Calculated density and lattice parameter a for crystals of the CsCl type that contain iridium

Here are 12 crystals of the CsCl type that contain iridium with their density and lattice parameter a, calculated with PBEsol using GPAW. As for the mean atomic mass, that is taken from the formula rather than calculated.

| crystal | mean atomic mass (u) | density (g/cm³) | a (Å) |
|---|---|---|---|
| MnIr | 123.58 | 15.166 | 3.002 |
| YIr | 140.56 | 12.067 | 3.382 |
| ZnIr | 128.80 | 15.970 | 2.992 |
| PtIr | 193.65 | 21.669 | 3.096 |
| AuIr | 194.59 | 20.620 | 3.153 |
| IrW | 188.03 | 20.538 | 3.121 |
| TiIr | 120.04 | 13.581 | 3.085 |
| LuIr | 183.59 | 16.750 | 3.314 |
| HfIr | 185.36 | 17.917 | 3.251 |
| ZrIr | 141.72 | 13.530 | 3.264 |
| AlIr | 109.60 | 13.575 | 2.993 |
| GaIr | 130.97 | 15.694 | 3.026 |

PtIr has the highest density in the table, at 21.669 g/cm³, and YIr the lowest, at 12.067 g/cm³. On the whole, the density rises with the mean atomic mass in this table. YIr and MnIr go the other way. The mean atomic mass is 140.56 u for YIr and 123.58 u for MnIr, so higher for YIr, but the density of YIr is lower, 12.067 g/cm³ against 15.166 g/cm³. Because density is mean atomic mass over volume per atom, the larger volume per atom of YIr (19.342 Å³, against 13.531 Å³ for MnIr) outweighs its heavier atoms. That is why YIr is the less dense one. There is no steady trend in the density down the group in TiIr 13.581 g/cm³, ZrIr 13.530 g/cm³, HfIr 17.917 g/cm³.